### Calculated density and mean nearest-neighbour distance of crystals that contain indium

The table below lists the density and mean nearest-neighbour distance of 9 crystals that contain indium, calculated with PBEsol in VASP.

| crystal | structure | density (g/cm³) | mean nearest-neighbour distance (Å) |
|---|---|---|---|
| Y3Al2InN6 | P3m1 | 4.814 | 2.0659 |
| YIn4Sb3N8 | P3m1 | 6.345 | 2.1772 |
| Al3In3P4N2 | P3m1 | 4.147 | 2.2370 |
| In2AsN | Cm | 6.272 | 2.3177 |
| In2Fe2SeC | P4mm | 6.910 | 2.3287 |
| In2Ag2Au3Si3 | Pm | 9.999 | 2.6139 |
| KIn9Ni2 | P6/mmm | 7.005 | 2.7910 |
| Mg3InAg4 | R-3m | 7.148 | 2.8257 |
| In4Ag | P-6m2 | 8.007 | 3.0923 |

Crystals with a higher density mostly have a larger mean nearest-neighbour distance as well, though not in every case. One exception: In2Ag2Au3Si3 has the higher density (9.999 g/cm³ against 7.148 g/cm³ for Mg3InAg4), yet its mean nearest-neighbour distance (2.6139 Å) is smaller than that of Mg3InAg4 (2.8257 Å). Mean nearest-neighbour distance ranges from 2.0659 Å for Y3Al2InN6 up to 3.0923 Å for In4Ag.